## Films with (11-20) faces, with calculated ionisation energy, minimum direct gap and electron affinity

Here you will find 13 films with (11-20) faces, each with its ionisation energy, minimum direct gap and electron affinity. None of these values are measured. They come from r2SCAN calculations run in VASP 6.6.1. Before these calculations, all structures had been relaxed with PBEsol.

| crystal | crystal structure | film | ionisation energy (eV) | minimum direct gap (eV) | electron affinity (eV) |
|---|---|---|---|---|---|
| Al2Ga3P5(11-20) | R3m | 5.8 Å | 5.7 | 0.74 | 5.1 |
| AlB2Sb2As(11-20) | P3m1 | 7.6 Å | 5.0 | 0.88 | 4.4 |
| HgGeSb2(11-20) | R3m | 4.5 Å | 5.0 | 0.64 | 4.4 |
| GeSn(11-20) | R-3m | 8.6 Å, H-capped | 4.6 | 0.74 | 3.9 |
| AlAs(11-20) | wurtzite | 8.0 Å | 5.8 | 1.99 | 3.8 |
| B2PN(11-20) | P3m1 | 7.2 Å | 5.0 | 1.46 | 3.8 |
| Ge2Sn(11-20) | P-3m1 | 8.4 Å, H-capped | 4.6 | 1.29 | 3.6 |
| Al2PN(11-20) | P3m1 | 6.9 Å | 5.5 | 1.99 | 3.5 |
| Al2O3(11-20) | R-3 | 9.6 Å | 7.7 | 4.39 | 3.3 |
| Mg3P2(11-20) | P-3m1 | 10.3 Å | 4.5 | 1.31 | 3.2 |
| Pb2TeS(11-20) | R-3m | 4.4 Å | 5.0 | 1.89 | 3.2 |
| Tl3IBr2(11-20) | P-6m2 | 4.5 Å | 5.4 | 3.38 | 2.3 |
| AlBN2(11-20) | R3m | 8.5 Å | 5.2 | 3.04 | 2.2 |

Al2O3(11-20) has the largest minimum direct gap in the table, at 4.39 eV. The smallest minimum direct gap belongs to HgGeSb2(11-20), at 0.64 eV. As a rule, the minimum direct gap is smaller where the electron affinity is larger. This is a tendency, not a strict law. Compare AlAs(11-20) with Mg3P2(11-20). Although AlAs(11-20) has the larger electron affinity (3.8 eV, against 3.2 eV), its minimum direct gap of 1.99 eV is larger than the 1.31 eV of Mg3P2(11-20). The same happens for Al2O3(11-20) and AlBN2(11-20). Although Al2O3(11-20) has a larger electron affinity (3.3 eV, against 2.2 eV for AlBN2(11-20)), its minimum direct gap is larger, at 4.39 eV compared with 3.04 eV. The 3 crystals that contain germanium have a mean minimum direct gap of 0.89 eV. The others have a mean of 2.11 eV.